A table of mean nearest-neighbour distance and lattice parameter c for crystals of the CdI2 type that contain ruthenium

Here we summarize PBEsol calculations in Quantum ESPRESSO 7.5 of the mean nearest-neighbour distance and lattice parameter c for 6 crystals of the CdI2 type that contain ruthenium.

| crystal | mean nearest-neighbour distance (Å) | c (Å) |
|---|---|---|
| IrRu2 | 2.641 | 6.57 |
| PtRu2 | 2.607 | 6.64 |
| CuRu2 | 2.594 | 6.39 |
| NiRu2 | 2.590 | 6.30 |
| Al2Ru | 2.539 | 6.23 |
| Co2Ru | 2.472 | 6.12 |

The mean nearest-neighbour distance and the lattice parameter c tend to move in the same direction here, so crystals with a larger mean nearest-neighbour distance generally have a larger lattice parameter c. One exception is IrRu2, with a mean nearest-neighbour distance of 2.641 Å and a lattice parameter c of 6.57 Å, compared with PtRu2, with a mean nearest-neighbour distance of 2.607 Å and a lattice parameter c of 6.64 Å. Its mean nearest-neighbour distance is larger, but its lattice parameter c is smaller. The lattice parameter c spans from 6.12 Å for Co2Ru to 6.64 Å for PtRu2.